**Results for hydrogen interstitials: maximum shift of a host atom and defect formation energy**

This table holds calculated maximum shift of a host atom and defect formation energy for 14 hydrogen interstitials. The calculations used PET-OMat-S and were run in UPET.

```
crystal     crystal structure                                                                    defect  max. shift of a host atom (Å)  defect formation energy (eV)
SrBi2O6                 P-31m                                          H interstitial, cell of 28 atoms                            0.2                          -1.3
TlPd3                  I4/mmm                                          H interstitial, cell of 33 atoms                            0.0                          -0.4
Ag5Pb2O6                P-31m                                          H interstitial, cell of 27 atoms                            0.7                          -0.4
Nb                        bcc                                          H interstitial, cell of 33 atoms                            0.1                          -0.4
TaV4Cr                  F-43m                                          H interstitial, cell of 25 atoms                            0.1                          -0.1
InCuO2               P6_3/mmc                                          H interstitial, cell of 33 atoms                            0.2                           0.6
Si5GeC4                  Imm2                                          H interstitial, cell of 31 atoms                            0.1                           0.9
Si2Ge3Sn                 P3m1                                          H interstitial, cell of 49 atoms                            0.7                           1.1
Si7Ge6Sn                  R3m                                          H interstitial, cell of 43 atoms                            0.6                           1.1
Al2GaIn3N6               P3m1                                          H interstitial, cell of 37 atoms                            0.6                           1.1
MgGaInO4                  R3m                                          H interstitial, cell of 29 atoms                            0.4                           1.3
ScInN2                   R-3m  H interstitial, −2% biaxial strain in the (0001) plane, cell of 29 atoms                            0.2                           1.6
TaC                 rock salt                                          H interstitial, cell of 33 atoms                            0.1                           2.0
TaNbO5                   Pmm2                                          H interstitial, cell of 29 atoms                            0.1                           2.6
```

In this table the defect formation energy and the maximum shift of a host atom show no clear relation. The defect formation energy ranges from -1.3 eV for the H interstitial in SrBi2O6 to 2.6 eV for the H interstitial in TaNbO5.